Here we collect calculated formation energy, density and volume per atom for 11 crystals of three elements. The calculations used optB88-vdW and were run in CP2K. The mean atomic mass is included for reference. It is fixed by the formula, not computed.

```
crystal,structure,formation energy (eV/atom),density (g/cm³),volume per atom (Å³),mean atomic mass (u)
In6BiSb5,P-4m2,-0.075,5.54,37.632,125.56
TaSiGe,Fdd2,-0.126,9.76,15.970,93.89
ZnSnN2,R3m,0.082,6.18,14.245,53.03
Ge3I4Br2,P-3m1,-0.782,4.63,35.244,98.37
Sc2GeTe4,R3m,-0.933,5.24,30.445,96.13
Zr2TiN3,P-3m1,-1.941,6.62,11.391,45.39
Nb2Pd3Te8,Pbam,-0.414,6.81,28.637,117.37
Ca3LaPb8,P-4m2,-0.243,7.63,34.768,159.73
HfSi2N4,P2_1/m,-1.313,5.58,12.368,41.53
VAlC2,P6_3mc,-0.070,3.58,11.823,25.49
ScBN2,Cmm2,-0.712,2.61,13.331,20.95
```

The volume per atom and the mean atomic mass tend to go together in this table: a larger volume per atom usually comes with a higher mean atomic mass. The trend does not hold for ScBN2 and Zr2TiN3. The volume per atom is 13.331 Å³ for ScBN2 and 11.391 Å³ for Zr2TiN3, while the mean atomic mass is 20.95 u and 45.39 u respectively, so the mean atomic mass of ScBN2 is lower. Compare Ge3I4Br2 and Ca3LaPb8. Their volumes per atom are almost equal, 35.244 Å³ and 34.768 Å³, while the mean atomic mass is 98.37 u for Ge3I4Br2 and 159.73 u for Ca3LaPb8. Of the crystals in the table, 4 contain nitrogen. Their mean volume per atom is 12.834 Å³, while the others average 27.788 Å³. Looking at the volume per atom column, the largest value is 37.632 Å³ for In6BiSb5 and the smallest is 11.391 Å³ for Zr2TiN3.